Calculated density and volume per atom for crystals of space group Pmmm

We ran PBEsol calculations in SIESTA on 10 crystals of space group Pmmm, and what you see in the table are the resulting density and volume per atom. You get the mean atomic mass straight from the formula, so it isn't a calculated result. Whether all of these crystals can be made is a separate question that calculations of this kind do not answer, since some exist only on paper.

```
crystal	density (g/cm³)	volume per atom (Å³)	mean atomic mass (u)
FeCoPdPt	13.236	13.06	104.07
Zn4Ni2PdPt	11.150	12.67	85.05
LiLaPbP2	6.373	21.63	83.00
Al3Co2CuW2	9.970	13.12	78.75
LiLaSnP2	5.208	20.82	65.30
LiAlPbP2	4.253	23.67	60.61
Hf3SiO8	9.550	10.02	57.63
LiLaGeP2	4.853	19.19	56.09
BaSrTiNbO6	6.017	12.74	46.17
Na6CS	1.427	26.48	22.75
```

There's a tendency here. Where the density is higher, the mean atomic mass is usually higher as well. If you compare BaSrTiNbO6 with LiAlPbP2, it goes against the trend. BaSrTiNbO6 has the higher density (6.017 g/cm³ against 4.253 g/cm³), and still its mean atomic mass (46.17 u) is lower than that of LiAlPbP2 (60.61 u). The density of LiAlPbP2 is lower than that of BaSrTiNbO6, even with heavier atoms. That comes down entirely to space: the volume per atom is 23.67 Å³ for LiAlPbP2 and 12.74 Å³ for BaSrTiNbO6. Take the 4 crystals that contain phosphorus. Their mean density is 5.172 g/cm³. For the remaining crystals it's 8.558 g/cm³.